# Calculated electron affinity, band gap and ionisation energy for films with (100) faces

Collected here are 10 films with (100) faces together with their electron affinity, band gap and ionisation energy, as calculated in VASP with PW91. The geometries were taken from an earlier relaxation with PBEsol, a method different from the one used here.

| crystal | crystal structure | film | electron affinity (eV) | band gap (eV) | ionisation energy (eV) |
|---|---|---|---|---|---|
| Sc2AlN3(100) | Cmc2_1 | 16.0 Å | 1.84 | 0.888 | 2.7 |
| GaIn2As3(100) | I-4m2 | 4.2 Å | 3.93 | 1.141 | 5.1 |
| MgHg2SeS2(100) | I-4m2 | 4.2 Å | 4.11 | 1.495 | 5.6 |
| SnO2(100) | rutile | 4.8 Å | 6.21 | 1.888 | 8.1 |
| HfTiO4(100) | C2/m | 10.0 Å | 4.08 | 1.980 | 6.1 |
| AlB2N3(100) | I-4m2 | 5.4 Å | 3.62 | 2.005 | 5.6 |
| TiO2(100) | rutile | 4.6 Å | 4.80 | 3.261 | 8.1 |
| ZrO2(100) | Pca2_1 | 7.9 Å | 3.71 | 3.655 | 7.4 |
| Sc2O3(100) | C2/m | 11.3 Å | 2.78 | 3.754 | 6.5 |
| SiO2(100) | P4_12_12 | 7.6 Å | 2.55 | 5.521 | 8.1 |

Among these crystals, Sc2AlN3(100) has the smallest band gap, 0.888 eV, and SiO2(100) the largest, 5.521 eV. On the whole, the band gap is larger where the ionisation energy is higher, although the rule is not strict. One exception is SnO2(100), which has a higher ionisation energy than Sc2O3(100) (8.1 eV against 6.5 eV) but a smaller band gap (1.888 eV against 3.754 eV). If we separate the 6 crystals that contain oxygen from the rest, their mean band gap is 3.343 eV, compared with 1.382 eV for the rest.